**Calculated values of basal-plane Drude plasma energy and product of resistivity and mean free path: crystals of space group P-3m1 that contain ruthenium**

This entry collects basal-plane Drude plasma energy and product of resistivity and mean free path for 6 crystals of space group P-3m1 that contain ruthenium. The values come from PBE calculations carried out in Quantum ESPRESSO. The mean atomic mass is not a calculated result but follows directly from the formula.

| crystal | basal-plane Drude plasma energy (eV) | resistivity × mean free path (×10⁻¹⁶ Ω m²) | mean atomic mass (u) |
|---|---|---|---|
| IrRu | 8.2 | 5.253 | 146.6 |
| RhRu | 7.7 | 5.068 | 102.0 |
| Al3Ru | 6.5 | 8.023 | 45.5 |
| Al3RhRu2 | 5.7 | 10.203 | 64.3 |
| Al3NiRu2 | 5.1 | 14.951 | 57.0 |
| Sc2AlRu3 | 4.5 | 10.554 | 70.0 |

Of the crystals listed, Al3NiRu2 has the largest product of resistivity and mean free path (14.951 ×10⁻¹⁶ Ω m²) and RhRu the smallest (5.068 ×10⁻¹⁶ Ω m²). Crystals with a higher basal-plane Drude plasma energy generally have a smaller product of resistivity and mean free path, though not without exception. IrRu and RhRu run against this trend. The basal-plane Drude plasma energy of IrRu is higher (8.2 eV versus 7.7 eV), while its product of resistivity and mean free path is larger (5.253 ×10⁻¹⁶ Ω m² versus 5.068 ×10⁻¹⁶ Ω m²).